This table covers 10 crystals that contain titanium. The columns give density, density of states near the Fermi level and formation energy, calculated with TPSS using VASP 6.6.1.

| crystal | structure | density (g/cm³) | DOS within 0.2 eV of the Fermi level (states/eV per atom) | formation energy (eV/atom) |
|---|---|---|---|---|
| TiAlPtW | P4mm | 12.4 | 0.78 | -0.4370 |
| TiRuBi2O6 | C2/m | 8.7 | 0.35 | -1.4806 |
| TiTaSi2Ge2 | F222 | 8.0 | 0.27 | -0.4626 |
| TiMoN | P3m1 | 7.2 | 0.42 | -0.8560 |
| TiMoC | P3m1 | 6.9 | 0.57 | -0.5182 |
| TiAlAg | P6_3/mmc | 6.2 | 0.94 | -0.1587 |
| TiV2 | cubic Laves | 5.7 | 2.64 | 0.0998 |
| YTiO3 | cubic perovskite | 5.3 | 0.38 | -3.0696 |
| TiNbAl2 | Pmmm | 5.0 | 0.64 | -0.3766 |
| Ti3VSi4 | Pmmm | 4.6 | 0.62 | -0.5296 |

For the formation energy, YTiO3 marks the low end of the table and TiV2 the high end. Crystals with a higher density of states near the Fermi level mostly have a higher formation energy as well. One exception involves TiMoN and TiTaSi2Ge2. Of the two, TiMoN has the higher density of states near the Fermi level, 0.42 states/eV per atom to 0.27 states/eV per atom. Its formation energy, at -0.8560 eV/atom, is lower than the -0.4626 eV/atom of TiTaSi2Ge2.